Calculations with LDA, performed in CP2K 2026.2, yield the effective electron mass and minimum direct gap of the 15 crystals that contain nitrogen listed below. All calculations use structures relaxed beforehand with rev-vdW-DF2. The mean atomic mass is determined by the formula alone and requires no calculation.

```
crystal              electron mass (mₑ)  mean atomic mass (u)  minimum direct gap (eV)
InBN2 (Pmmn)                       0.25                  38.4                     0.59
InB2N3 (Amm2)                      0.44                  29.7                     0.32
In3B5N8 (Pmm2)                     0.28                  31.9                     0.38
AlB2N3 (Amm2)                      0.52                  15.1                     3.13
InB7N8 (Cmm2)                      0.74                  18.9                     2.70
AlGa2B3N6 (R3)                     0.50                  23.6                     2.13
AlIn2N3 (Cmcm)                     0.10                  49.8                     0.54
ScAlB2N4 (P3m1)                    0.46                  18.7                     1.34
ScBN2 (P3m1)                       0.99                  20.9                     2.25
BN (P6_3/mmc)                      0.51                  12.4                     3.40
GaB5P2N4 (Cm)                      0.88                  20.1                     1.53
B2SbN3 (P-3m1)                     0.39                  30.9                     1.82
SiH5CBrN2Cl2 (Pmm2)                0.28                  18.7                     1.13
InB2N3 (Cmcm)                      0.43                  29.7                     0.49
Al2GaBN4 (P3m1)                    0.93                  23.8                     1.75
```

The minimum direct gap and the effective electron mass tend to rise together across the table. The tendency does not hold for InBN2 and InB2N3 (Amm2). With a minimum direct gap of 0.59 eV, InBN2 exceeds InB2N3 (Amm2) (0.32 eV), but the effective electron mass of InBN2, 0.25 mₑ, is smaller than that of InB2N3 (Amm2), 0.44 mₑ. A further exception is BN, whose minimum direct gap of 3.40 eV is larger than the 1.75 eV of Al2GaBN4, while its effective electron mass of 0.51 mₑ is smaller than that of Al2GaBN4 (0.93 mₑ).